**Results for crystals of two elements: density and basal-plane product of resistivity and mean free path**

For 9 crystals of two elements, the following table gives the density and basal-plane product of resistivity and mean free path as calculated with PBE in VASP.

| crystal | density (g/cm³) | basal-plane product of resistivity and mean free path (×10⁻¹⁶ Ω m²) |
|---|---|---|
| CuPd (P4/mmm) | 10.317 | 7.726 |
| TiC2 (P6/mmm) | 5.003 | 8.371 |
| Al5Co (P4/mmm) | 3.616 | 8.499 |
| LiBi (P4/mmm) | 7.451 | 8.623 |
| LiAg (CsCl type) | 5.963 | 10.087 |
| YB2 (P6/mmm) | 5.062 | 10.469 |
| AuMo2 (P-3m1) | 13.023 | 11.385 |
| MnGa (P4/mmm) | 7.688 | 11.407 |
| ZrAl2 (P6/mmm) | 4.430 | 21.663 |

ZrAl2 has the largest basal-plane product of resistivity and mean free path in the table, 21.663 ×10⁻¹⁶ Ω m², and CuPd has the smallest, 7.726 ×10⁻¹⁶ Ω m². In this table, the density does not follow the basal-plane product of resistivity and mean free path in any clear way. PBE usually gives volumes slightly larger than measured, and so densities slightly too low.